Using VASP, we computed the formation energies of 13 crystals of space group Cmmm at the PBEsol level. The results are listed in the table. The mean atomic mass listed in the table is not a calculated quantity but follows directly from the chemical formula.

```
crystal,mean atomic mass (u),formation energy (eV/atom)
La3Sc2TiO9,46.6,-3.41
Nb2O5,38.0,-2.74
Zr2TiPb3O9,66.4,-2.49
K3TaSb2O9,45.7,-2.01
Y2Sc4AlGaN8,35.4,-1.57
TaAsSe2O2,74.3,-1.03
Al6CuPt3Rh2,84.7,-0.89
NaLiTa2Se6,86.6,-0.68
GaIn3Se4,91.3,-0.42
Ag6ICl5,79.3,-0.39
MgZrInNi2,69.5,-0.33
TaBiSe4,117.6,-0.32
MnPt5,171.7,-0.22
```

With a formation energy of -0.22 eV/atom, MnPt5 stands at the upper end of the range, while La3Sc2TiO9, at -3.41 eV/atom, marks the lower end. For the majority of entries, a crystal whose mean atomic mass is higher than that of another also has a higher formation energy. Comparing La3Sc2TiO9 and Y2Sc4AlGaN8 shows a deviation from this behaviour, since La3Sc2TiO9 combines a higher mean atomic mass (46.6 u against 35.4 u) with a formation energy that is lower (-3.41 eV/atom against -1.57 eV/atom). The same kind of exception also holds for Al6CuPt3Rh2 and MgZrInNi2, where the mean atomic mass of Al6CuPt3Rh2 (84.7 u) is higher than that of MgZrInNi2 (69.5 u), although the formation energy of Al6CuPt3Rh2 (-0.89 eV/atom) is lower than the -0.33 eV/atom of MgZrInNi2. A mean formation energy of -2.34 eV/atom is found for the 5 crystals that contain oxygen, and one of -0.60 eV/atom for all others. A comparison of La3Sc2TiO9 and K3TaSb2O9 reveals a clear difference in formation energy (-3.41 eV/atom and -2.01 eV/atom) despite nearly equal values of the mean atomic mass (46.6 u and 45.7 u).